## Table of minimum direct gap, mean nearest-neighbour distance, density and effective electron mass for crystals that contain tin

This table contains minimum direct gap, mean nearest-neighbour distance, density and effective electron mass of 10 crystals that contain tin, computed at the PBE level with VASP.

```
crystal	structure	minimum direct gap (eV)	mean nearest-neighbour distance (Å)	density (g/cm³)	electron mass (mₑ)
ZnSn2SeS2	P3m1	1.7	2.5587	3.9	0.801
CdSnO2	P2_1/m	1.0	2.1522	6.1	0.212
BaSr2Sn3O9	Cmmm	1.1	2.2247	6.4	0.160
Si2SnO6	C2	3.4	1.6688	3.4	0.605
SiGeSnO6	P2	2.8	1.7024	3.3	0.488
Mg2TiSnO6	P4mm	2.6	1.9340	3.8	0.581
CsSnBr2Cl	P4/mmm	0.7	3.1197	3.8	0.142
ZrHfSn2S8	C2/m	0.4	2.5674	4.4	0.196
HfSnS4	Imma	0.4	2.5668	4.9	0.183
SnSiO4	P-42_1m	1.7	1.8471	5.7	0.262
```

Crystals with a larger minimum direct gap mostly have a smaller mean nearest-neighbour distance. An exception is seen for ZnSn2SeS2 and CdSnO2: ZnSn2SeS2 has the larger minimum direct gap of the two (1.7 eV against 1.0 eV), yet its mean nearest-neighbour distance is larger (2.5587 Å against 2.1522 Å).